### Calculated band gaps of crystals of space group P-43m that contain tellurium

Using FLEUR at the LDA level, we calculated the band gaps of 9 crystals of space group P-43m that contain tellurium. The table summarizes the results. These calculations start from structures relaxed with PBEsol. Mean atomic masses follow from the composition and are not outputs of the calculations. Compared with measurement, LDA generally yields band gaps that are too small.

```
crystal    mean atomic mass (u)  band gap (eV)
MgZn3Te4                     91            1.2
MgCd3Te4                    109            0.9
MgBe3Te4                     70            2.0
TaCu3Te4                    110            1.0
Na2Cd3Te4                    99            0.8
Be4Te3S                      56            1.7
MgMn3Te4                     87            0.0
ZnHg3Te4                    147            0.0
Be4TeS3                      32            1.6
```

- In most cases, the mean atomic mass is lower where the band gap is larger.
- TaCu3Te4 departs from this trend: its band gap of 1.0 eV exceeds the 0.0 eV of MgMn3Te4, yet its mean atomic mass of 110 u is higher than the 87 u of MgMn3Te4.
- The comparison of MgBe3Te4 with Be4TeS3 shows the same kind of deviation, as MgBe3Te4 has a larger band gap, 2.0 eV compared with 1.6 eV, and nevertheless a higher mean atomic mass, 70 u compared with 32 u.
- Crystals that contain beryllium, 3 in number, average 1.8 eV in band gap, while the rest average 0.7 eV.